**Formation energy and net spin moment per atom outside the frozen 4f shells of crystals that contain oxygen**

Calculated values of formation energy and net spin moment per atom outside the frozen 4f shells for 6 crystals that contain oxygen follow. Method: PBE+U, program: VASP. The mean atomic mass is derived from the composition alone, not from the calculations.

| crystal | formation energy (eV/atom) | mean atomic mass (u) | net moment per atom, without frozen 4f (μB) |
|---|---|---|---|
| BaSmMnO4 (Aem2) | -2.952 | 58.09 | 0.57 |
| Tb2MnSbO7 (Imma) | -2.954 | 55.14 | 0.36 |
| PrCrO3 (Pnma) | -3.131 | 48.18 | 0.00 |
| BaHoVO4 (Aem2) | -3.152 | 59.60 | 0.29 |
| SmCrO3 (Pnma) | -3.176 | 50.07 | 0.00 |
| DyTmV2O6 (Pmc2_1) | -3.314 | 52.93 | 0.00 |

Of all entries, BaSmMnO4 reaches the highest formation energy (-2.952 eV/atom), while DyTmV2O6 has the lowest (-3.314 eV/atom). As a rule, the entries with larger net spin moments per atom outside the frozen 4f shells also show higher formation energies. BaHoVO4 and PrCrO3 go against this: BaHoVO4 has the larger net spin moment per atom outside the frozen 4f shells (0.29 μB against 0.00 μB), yet its formation energy is lower, -3.152 eV/atom against -3.131 eV/atom.